Calculated density of states near the Fermi level, band gap and surface energy for films with (11-20) faces

The table below lists the density of states near the Fermi level, band gap and surface energy of 21 films with (11-20) faces. All values were calculated with PBE in VASP.

```
crystal            crystal structure    film  DOS within 0.2 eV of the Fermi level (states/eV per atom)  band gap (eV)  surface energy (J/m²)
ZrTiGe2(11-20)                 P-6m2   7.9 Å                                                        0.7          0.000                   1.75
Zr4C3N(11-20)                   R-3m   8.3 Å                                                        0.3          0.000                   3.08
AlAg(11-20)                     R-3m  10.4 Å                                                        0.4          0.000                   0.81
CoPt(11-20)                     R-3m   4.1 Å                                                        1.5          0.000                   2.02
CrN(11-20)                   WC type   5.4 Å                                                        0.8          0.000                   2.48
TiSiN2(11-20)                   R-3m   4.2 Å                                                        0.5          0.000                   2.35
LaCuAg(11-20)                  P-6m2   4.6 Å                                                        1.1          0.000                   0.95
Hf3N2(11-20)                    R-3m   9.7 Å                                                        0.5          0.000                   2.41
CoAg(11-20)                  WC type   4.1 Å                                                        1.0          0.000                   1.13
ZnSiSb2(11-20)                  P3m1   6.5 Å                                                        0.6          0.000                   0.27
TiCuSb(11-20)               P6_3/mmc   9.0 Å                                                        1.1          0.000                   0.74
AuPdSn2(11-20)                 P-3m1   8.4 Å                                                        0.5          0.000                   0.77
SnC(11-20)                      P3m1   5.4 Å                                                        0.4          0.000                   0.76
ZrHfC2(11-20)                   R-3m   8.3 Å                                                        0.4          0.000                   3.40
TiVC2(11-20)                    R-3m   6.0 Å                                                        0.5          0.000                   3.21
Zr2SnC(11-20)               P6_3/mmc   6.8 Å                                                        0.7          0.000                   1.90
Ti4C3N(11-20)                   R-3m   4.6 Å                                                        0.5          0.000                   3.51
FeCo(11-20)                     R-3m   5.1 Å                                                        1.2          0.000                   2.32
Al2In2CoAu(11-20)               R-3m   6.3 Å                                                        0.6          0.000                   0.96
Sc2Al(11-20)                P6_3/mmc   9.8 Å                                                        1.2          0.000                   1.26
CoPtSi4(11-20)                  R-3m   3.9 Å                                                        0.4          0.000                   1.32
```

No clear tendency links the density of states near the Fermi level to the surface energy in these results.